Results of a calculation of maximum gap near the Fermi level and defect formation energy for point defects in crystals that contain aluminium

In a series of Quantum ESPRESSO 7.5 calculations with PBE, the maximum gap near the Fermi level and defect formation energy were determined for 9 point defects in crystals that contain aluminium, and the table summarizes the outcome.

```json
[
  {"crystal": "Al3InO6", "crystal structure": "R3", "defect": "Al vacancy (site 2 of 3), cell of 39 atoms", "max. gap near the Fermi level (eV)": 3.07, "defect formation energy (eV)": 11.639},
  {"crystal": "Al2GaN3", "crystal structure": "P3m1", "defect": "Al vacancy (site 2 of 4), cell of 47 atoms", "max. gap near the Fermi level (eV)": 1.49, "defect formation energy (eV)": 8.718},
  {"crystal": "AlAs", "crystal structure": "wurtzite", "defect": "As interstitial, cell of 37 atoms", "max. gap near the Fermi level (eV)": 0.71, "defect formation energy (eV)": 3.824},
  {"crystal": "AlGa2As3", "crystal structure": "Imm2", "defect": "Ga vacancy, cell of 29 atoms", "max. gap near the Fermi level (eV)": 0.63, "defect formation energy (eV)": 3.485},
  {"crystal": "Al2O3", "crystal structure": "C2/m", "defect": "Li interstitial, cell of 31 atoms", "max. gap near the Fermi level (eV)": 4.38, "defect formation energy (eV)": 3.179},
  {"crystal": "MgZnAl4O8", "crystal structure": "F-43m", "defect": "H interstitial, cell of 29 atoms", "max. gap near the Fermi level (eV)": 1.25, "defect formation energy (eV)": 3.061},
  {"crystal": "LiAlW2O8", "crystal structure": "P2", "defect": "W interstitial, cell of 25 atoms", "max. gap near the Fermi level (eV)": 1.44, "defect formation energy (eV)": 3.039},
  {"crystal": "GaAl3N4", "crystal structure": "R-3m", "defect": "O interstitial, cell of 33 atoms", "max. gap near the Fermi level (eV)": 2.93, "defect formation energy (eV)": 1.869},
  {"crystal": "AlGaCu2O4", "crystal structure": "P-3m1", "defect": "Cu vacancy, cell of 31 atoms", "max. gap near the Fermi level (eV)": 1.57, "defect formation energy (eV)": 1.011}
]
```

Comparing the maximum gap near the Fermi level with the defect formation energy, we find no consistent pattern in these data. The calculated maximum gap near the Fermi level reaches its largest value for the Li interstitial in Al2O3, namely 4.38 eV, and its smallest for the Ga vacancy in AlGa2As3, namely 0.63 eV.

The defects carry no charge, and their energies assume that atoms are exchanged with the pure elements.